**Calculated volume per atom and density for crystals with the hcp structure**

Calculated with revPBE in VASP 6.6.1: volume per atom and density of 10 crystals with the hcp structure.

```
crystal  volume per atom (Å³)  density (g/cm³)
C                        7.03              2.8
Ti                      17.75              4.5
Ge                      19.73              6.1
Zr                      23.80              6.4
Te                      32.21              6.6
Zn                      15.72              6.9
Yb                      38.40              7.5
Bi                      32.24             10.8
Ta                      18.98             15.8
Ir                      14.72             21.7
```

Here the density varies without a clear connection to the volume per atom. Density is the mean atomic mass divided by the volume per atom. With mass in u and volume in Å³, multiplying by 1.6605 gives g/cm³.